### Volume per atom, transverse speed of sound and Poisson's ratio across crystals of space group P-6m2

Here are 13 crystals of space group P-6m2 with their volume per atom, transverse speed of sound and Poisson's ratio. These values come from PET-MAD-S 1.6 calculations run in UPET 0.3.1.

```
crystal     volume per atom (Å³)  transverse speed of sound (km/s)  Poisson's ratio
WMo2N3                     10.12                               3.9            0.261
La2VMoN4                   12.47                               3.7            0.266
Nb6AlSiC4                  13.30                               4.0            0.265
Sc2AgSnN4                  13.82                               2.8            0.366
Ti4InSbC2                  14.95                               3.7            0.226
TiAl2Ag                    16.31                               3.1            0.272
AlAg                       16.67                               1.7            0.394
MgZnSe2                    23.40                               2.2            0.338
MgCdSe2                    26.14                               1.8            0.370
SrCdSi                     26.82                               2.6            0.221
MgHgSe2                    27.13                               1.5            0.366
Ba2Ag2BiAs                 30.57                               1.9            0.239
BaLiBi                     33.85                               1.8            0.186
```

Looking down the columns, crystals with a higher transverse speed of sound usually show a smaller volume per atom. SrCdSi and AlAg go against the trend. The transverse speed of sound is higher for SrCdSi (2.6 km/s versus 1.7 km/s), but the volume per atom of SrCdSi (26.82 Å³) is larger than that of AlAg (16.67 Å³). The series MgZnSe2 2.2 km/s, MgCdSe2 1.8 km/s, MgHgSe2 1.5 km/s swaps a single element for the next one down its group, and the transverse speed of sound decreases every time.